**Films with (11-20) faces, with calculated ionisation energy, surface energy and band gap**

Quantum ESPRESSO 7.5 was used to calculate the ionisation energy, surface energy and band gap of 21 films with (11-20) faces with PBEsol, and the results were entered in the table.

| crystal | crystal structure | film | ionisation energy (eV) | surface energy (J/m²) | band gap (eV) |
|---|---|---|---|---|---|
| Cd2PI(11-20) | P3m1 | 8.7 Å | 5.291 | 0.2 | 1.34 |
| AlIn3P4(11-20) | P3m1 | 8.1 Å | 5.508 | 0.6 | 1.72 |
| K4TeSe(11-20) | R-3m | 5.6 Å | 3.606 | 0.2 | 1.91 |
| MgZnNF(11-20) | P-6m2 | 3.5 Å | 5.223 | 0.5 | 2.43 |
| HgCdTe2(11-20) | P3m1 | 4.6 Å | 5.362 | 0.2 | 1.90 |
| AlH3(11-20) | R-3c | 11.0 Å | 6.486 | 0.7 | 1.94 |
| In4AsP2N(11-20) | R3m | 10.1 Å | 5.091 | 0.4 | 0.48 |
| B4PN3(11-20) | P3m1 | 5.4 Å | 5.179 | -0.2 | 1.02 |
| Sc3C2F(11-20) | P-3m1 | 5.0 Å | 3.449 | 2.4 | 0.24 |
| Zn4CdSe5(11-20) | R3m | 4.0 Å | 5.791 | 0.3 | 2.25 |
| AlIn4AsP4(11-20) | R3m | 6.2 Å | 5.277 | 0.7 | 0.55 |
| Zn3Hg2SeS4(11-20) | R3m | 4.0 Å | 5.843 | 0.3 | 2.03 |
| YAlO3(11-20) | P3m1 | 8.3 Å | 4.729 | 1.0 | 2.79 |
| GaIn4As2P3(11-20) | R3m | 6.2 Å | 5.137 | 0.6 | 0.46 |
| Ba2HF3(11-20) | R3m | 6.6 Å | 3.852 | 0.4 | 3.08 |
| MgZn3CdS5(11-20) | R3m | 5.8 Å | 6.077 | 0.5 | 2.46 |
| MgHgO2(11-20) | P3m1 | 10.1 Å | 6.497 | 0.5 | 0.50 |
| Al2SbAs(11-20) | P3m1 | 8.4 Å | 5.176 | 0.6 | 1.28 |
| Al2AsP(11-20) | R3m | 17.7 Å | 5.461 | 0.9 | 0.90 |
| Al3Ga2As3P2(11-20) | R3m | 7.9 Å | 5.357 | 0.8 | 1.05 |
| La2O3(11-20) | P-3m1 | 9.8 Å | 3.900 | 1.1 | 2.69 |

No crystal in the table exceeded MgHgO2(11-20) in ionisation energy, which came to 6.497 eV, and none fell below Sc3C2F(11-20), at 3.449 eV. No clear relation between the ionisation energy and the surface energy appeared in this table. Divided into the 3 crystals that contain fluorine and the remaining ones, the table gave mean values of ionisation energy of 4.175 eV and 5.320 eV.